This table holds calculated values of the substitution energy and maximum gap near the Fermi level for 11 point defects in crystals that contain arsenic. The calculations were done in the unnamed plane-wave code at the r2SCAN+D3(BJ) level.

| crystal | crystal structure | defect | substitution energy (eV) | max. gap near the Fermi level (eV) |
|---|---|---|---|---|
| AsPO4 | Pnma | Si-doped, cell of 48 atoms | 0.9 | 4.6 |
| As2S3 | P2_1/c | Bi-doped, cell of 40 atoms | -0.3 | 2.0 |
| Al5As2P3 | I-4m2 | Zn-doped, cell of 50 atoms | 1.7 | 1.6 |
| MgSnAsP | I2_12_12_1 | Ca-doped, cell of 40 atoms | -0.4 | 1.4 |
| GaIn3AsP3 | Cm | Zn-doped, cell of 32 atoms | 0.8 | 1.0 |
| As2Te3 | R-3m | Pb-doped, cell of 35 atoms | -0.5 | 0.5 |
| GaB5As6 | Cm | Ge-doped, cell of 36 atoms | 0.7 | 0.5 |
| LiAsSe2 | C2/m | P-doped, cell of 32 atoms | 0.2 | 0.4 |
| SbAs3Te6 | P2_1/m | Si-doped, cell of 40 atoms | 0.3 | 0.3 |
| BeCdSn2As4 | I-42m | Mg-doped, cell of 40 atoms | -0.4 | 0.3 |
| InAs | zinc blende | B-doped, cell of 32 atoms | 1.9 | 0.2 |

If we compare the maximum gap near the Fermi level with the substitution energy, no consistent pattern appears for these crystals. Among these crystals, B-doped InAs has the highest substitution energy, at 1.9 eV, and Pb-doped As2Te3 the lowest substitution energy, at -0.5 eV.

All defects considered here are neutral. Their energies are given for atoms exchanged with the pure elements.